**Calculated band gaps of crystals of space group Pm that contain nitrogen**

For 12 crystals of space group Pm that contain nitrogen, this entry gives band gaps as obtained from LDA calculations in GPAW. The crystal structures had been relaxed with PBEsol before these calculations. Mean atomic masses in the table come directly from the formulas, not from the calculations.

| crystal | mean atomic mass (u) | band gap (eV) |
|---|---|---|
| HfSi5N8 | 30.78 | 2.9 |
| Sc4GaInN6 | 37.37 | 1.0 |
| AlGa5N6 | 38.30 | 2.2 |
| AlGa3P2N2 | 40.76 | 0.0 |
| HfSi2N4 | 41.53 | 2.4 |
| SiGe3Sn2N8 | 42.53 | 1.4 |
| ScGaInN3 | 45.25 | 0.5 |
| Ga2PN | 46.11 | 0.0 |
| GeSn2N4 | 52.30 | 0.4 |
| Hf3Ti2CrN6 | 63.94 | 0.0 |
| ZrHf3Ti2N6 | 67.21 | 0.0 |
| Hf3Ti2MoN6 | 67.60 | 0.0 |

The band gap and the mean atomic mass mostly move in opposite directions in this table. Against the trend, HfSi2N4 combines a larger band gap than Sc4GaInN6 (2.4 eV versus 1.0 eV) with a higher mean atomic mass (41.53 u versus 37.37 u). A mean band gap of 2.2 eV holds for the 3 crystals that contain silicon. For the remaining crystals it is 0.5 eV.